**Computed densities of states near the Fermi level for a set of crystals that contain oxygen**

Using FLEUR with WC, we calculated the densities of states near the Fermi level of 10 crystals that contain oxygen. The table summarizes the values. Structural relaxation was done in advance with PBE, and these calculations start from the relaxed structures. Unlike the other columns, the mean atomic mass comes from the formula alone, not from the calculations.

\begin{tabular}{lrrr}
\hline
crystal & structure & mean atomic mass (u) & DOS within 0.2 eV of the Fermi level (states/eV per atom) \\
\hline
CaVO3 & cubic perovskite & 27.8 & 0.32 \\
LiScFe2O4 & P4/mmm & 28.4 & 0.46 \\
Ti4O5 & I4/m & 30.2 & 0.44 \\
Mg3TeO2 & P-3m1 & 38.8 & 0.20 \\
Sr2VO4 & I4/mmm & 41.5 & 0.34 \\
SrRuO3 & cubic perovskite & 47.3 & 0.56 \\
LaCrPO & P4/nmm & 59.5 & 0.34 \\
HfWO4 & Cmmm & 71.1 & 0.75 \\
RuBiO3 & R3c & 71.6 & 0.69 \\
TaHgO3 & cubic perovskite & 85.9 & 0.31 \\
\hline
\end{tabular}

There is no clear connection between the mean atomic mass and the density of states near the Fermi level of these crystals. The density of states near the Fermi level ranges from 0.20 states/eV per atom for Mg3TeO2 to 0.75 states/eV per atom for HfWO4.